Below are r2SCAN values of minimum direct gap, volume per atom and formation energy for 12 crystals that contain tin, obtained with VASP. Mean atomic masses are taken from the formulas rather than computed.

```
crystal      structure  mean atomic mass (u)  minimum direct gap (eV)  volume per atom (Å³)  formation energy (eV/atom)
BaSrSnO4        Cmc2_1                 58.24                     3.49                15.725                      -2.648
ZrSn2Pb3O9        Cmmm                 72.95                     3.14                13.892                      -1.972
Ba3SnO4           Amm2                 74.34                     2.77                20.216                      -2.496
Li2ZnSnS4          I-4                 40.78                     2.73                21.273                      -1.069
Ag2WSnO6           R-3                 61.43                     2.40                12.052                      -1.497
Mg2GeSnP4          I-4                 45.48                     1.90                23.448                      -0.401
ZnSn2O3           Cmm2                 58.47                     1.77                17.654                      -1.319
NaSnP           P6_3mc                 57.56                     1.56                25.550                      -0.392
MgSnN2           I-42d                 42.76                     1.51                13.939                      -0.524
ZnCu2SnSeS3         P1                 60.79                     0.40                20.594                      -0.553
Sn4TeSe2S5          Cm                 76.72                     0.36                25.957                      -0.411
SnPbTeSe        P4/nmm                133.12                     0.24                30.949                      -0.460
```

A higher formation energy tends to go with a larger volume per atom. Compared with BaSrSnO4, Ag2WSnO6 has a higher formation energy, -1.497 eV/atom against -2.648 eV/atom, but a smaller volume per atom, 12.052 Å³ against 15.725 Å³. MgSnN2 and Ba3SnO4 also deviate, since MgSnN2 has the higher formation energy (-0.524 eV/atom vs. -2.496 eV/atom) but the smaller volume per atom (13.939 Å³ vs. 20.216 Å³). The mean volume per atom is 25.833 Å³ for the 3 crystals that contain selenium and 18.194 Å³ for all others.

Whether every one of these crystals can be made is not shown by these calculations. Some exist only on paper.